# Computed mean nearest-neighbour distance and density for a set of crystals of space group Immm that contain germanium

We calculated the mean nearest-neighbour distance and density of 9 crystals of space group Immm that contain germanium with PET-OMat-S in UPET 0.3.1. The results are collected in the table below. The column with the mean atomic mass was not calculated. It is obtained from the formula of each crystal.

| crystal | mean nearest-neighbour distance (Å) | density (g/cm³) | mean atomic mass (u) |
|---|---|---|---|
| GeSn3O8 | 1.9929 | 6.47 | 46.40 |
| Ge2SnTe3 | 3.0127 | 6.17 | 107.80 |
| LiGe | 2.4729 | 3.29 | 39.78 |
| Ge2SnS3 | 2.7218 | 4.58 | 60.02 |
| TiGe2 | 2.7641 | 6.54 | 64.38 |
| ZrNbGe2 | 2.7021 | 7.49 | 82.35 |
| TiVGe2 | 2.5746 | 6.59 | 61.02 |
| ZrTaGe2 | 2.6903 | 9.53 | 104.36 |
| CrGe2S3 | 2.5775 | 4.34 | 48.91 |

Among these crystals, the density ranges from 3.29 g/cm³ for LiGe to 9.53 g/cm³ for ZrTaGe2. Crystals with a higher mean atomic mass mostly have a higher density as well. This is a tendency, not a strict rule.

The tendency does not hold for Ge2SnTe3 and TiVGe2. For Ge2SnTe3, the mean atomic mass is 107.80 u and the density is 6.17 g/cm³. For TiVGe2, they are 61.02 u and 6.59 g/cm³. So Ge2SnTe3 has the higher mean atomic mass but the lower density. A larger volume per atom accounts for the lower density of Ge2SnTe3. Each atom of Ge2SnTe3 occupies 29.002 Å³, while each atom of TiVGe2 occupies 15.372 Å³. Density is mean atomic mass over volume per atom, so Ge2SnTe3 ends up less dense than TiVGe2 despite its heavier atoms. Ge2SnS3 and GeSn3O8 break the tendency too. The mean atomic mass of Ge2SnS3 is higher, at 60.02 u compared with 46.40 u for GeSn3O8, but its density is lower, at 4.58 g/cm³ compared with 6.47 g/cm³. Why is Ge2SnS3 less dense than GeSn3O8? Its atoms take up more room, with a volume per atom of 21.744 Å³ compared with 11.912 Å³. Since density is the mean atomic mass divided by the volume per atom, this outweighs the heavier atoms of Ge2SnS3.